The following table contains calculated values: the elastic constant C12 and Poisson's ratio of 10 crystals that contain cobalt, obtained with MACE-MPA-0 in MACE.

| crystal | structure | C12 (GPa) | Poisson's ratio |
|---|---|---|---|
| Co3NiRu3 | R3m | 157 | 0.261 |
| MgFeCo2 | P4/mmm | 90 | 0.270 |
| MnCo3Si3Pb | R3 | 85 | 0.293 |
| Co2Cu | P-6m2 | 153 | 0.315 |
| Fe5Co4Pt | P4/mmm | 142 | 0.325 |
| InFeCo2 | Heusler | 149 | 0.326 |
| TiAlCo4 | F-43m | 156 | 0.334 |
| AlCoMo2 | F-43m | 196 | 0.374 |
| ZrCoMoSi2 | I-4m2 | 169 | 0.383 |
| TiAlCoPt | P4mm | 186 | 0.388 |

The elastic constant C12 ranges from 85 GPa for MnCo3Si3Pb to 196 GPa for AlCoMo2. In general, a higher elastic constant C12 goes together with a higher Poisson's ratio. Not every pair follows this pattern. For Co3NiRu3 the elastic constant C12 is 157 GPa and for Fe5Co4Pt it is 142 GPa, so Co3NiRu3 has the higher elastic constant C12, yet the Poisson's ratio of Co3NiRu3, 0.261, is lower than the 0.325 of Fe5Co4Pt. For the 3 crystals that contain aluminium, the elastic constant C12 averages 179 GPa, against 135 GPa for the other crystals.